# Computed density of states near the Fermi level and substitution energy of selected point defects in crystals that contain titanium

Table contents: density of states near the Fermi level and substitution energy of 10 point defects in crystals that contain titanium, from r2SCAN calculations performed with VASP.

| crystal | crystal structure | defect | DOS within 0.4 eV of the Fermi level (states/eV per atom) | substitution energy (eV) |
|---|---|---|---|---|
| ZrTi2 | P-6m2 | Mo-doped, cell of 36 atoms | 1.104 | 0.1 |
| Ti5Se4 | I4/m | Zr-doped, cell of 27 atoms | 0.740 | 0.0 |
| TiCr2 | cubic Laves | Ta-doped, cell of 24 atoms | 0.574 | −0.2 |
| Ti3PtSi4 | Pm | Ta-doped, cell of 32 atoms | 0.551 | 0.7 |
| TiAl3 | Cu3Au type | Ga-doped, cell of 64 atoms | 0.501 | 0.1 |
| HfTi7N4 | Amm2 | S-doped, cell of 24 atoms | 0.475 | 1.9 |
| Ti2O3 | R-3c | Cd-doped, cell of 40 atoms | 0.456 | 4.1 |
| Ti5Al2C3 | R-3m | Zn-doped, cell of 40 atoms | 0.354 | 0.7 |
| ZrTi3Si8 | Amm2 | Ge-doped, cell of 36 atoms | 0.268 | 0.3 |
| TiBe12 | I4/mmm | Mg-doped, cell of 52 atoms | 0.179 | 2.5 |

The data show a general trend of density of states near the Fermi level falling with increasing substitution energy. For S-doped HfTi7N4 and Ge-doped ZrTi3Si8 the trend does not hold: S-doped HfTi7N4 has the higher substitution energy (1.9 eV, 0.3 eV for Ge-doped ZrTi3Si8), and its density of states near the Fermi level of 0.475 states/eV per atom is higher than the 0.268 states/eV per atom of Ge-doped ZrTi3Si8. The tendency is also broken by Mo-doped ZrTi2 relative to Ta-doped TiCr2: substitution energy of 0.1 eV against −0.2 eV, but density of states near the Fermi level of 1.104 states/eV per atom against 0.574 states/eV per atom, so the density of states near the Fermi level of Mo-doped ZrTi2 is higher despite its higher substitution energy. The density of states near the Fermi level of Mo-doped ZrTi2, 1.104 states/eV per atom, is the maximum of the set. The minimum, 0.179 states/eV per atom, belongs to Mg-doped TiBe12. The defect energies refer to neutral defects, with atoms exchanged with the pure elements.